This table holds calculated density and elastic constant C44 for 6 crystals that contain hafnium. The calculations used PBEsol and were run in VASP.

```
crystal	structure	density (g/cm³)	C44 (GPa)
HfIr3	Cu3Au type	20.80	230
HfVN2	P4/mmm	10.56	127
SrHf2SnO6	P4/mmm	7.97	71
HfRuTe	half-Heusler	11.26	64
Zr3HfO8	P-42m	7.28	32
ScHfAl	P4/nmm	6.49	10
```

Of all crystals listed, HfIr3 has the highest density (20.80 g/cm³) and ScHfAl the lowest (6.49 g/cm³). In most cases, the crystal with the higher density also has the higher elastic constant C44. An exception: HfRuTe has a higher density than HfVN2 (11.26 g/cm³ against 10.56 g/cm³), yet its elastic constant C44 of 64 GPa is lower than the 127 GPa of HfVN2.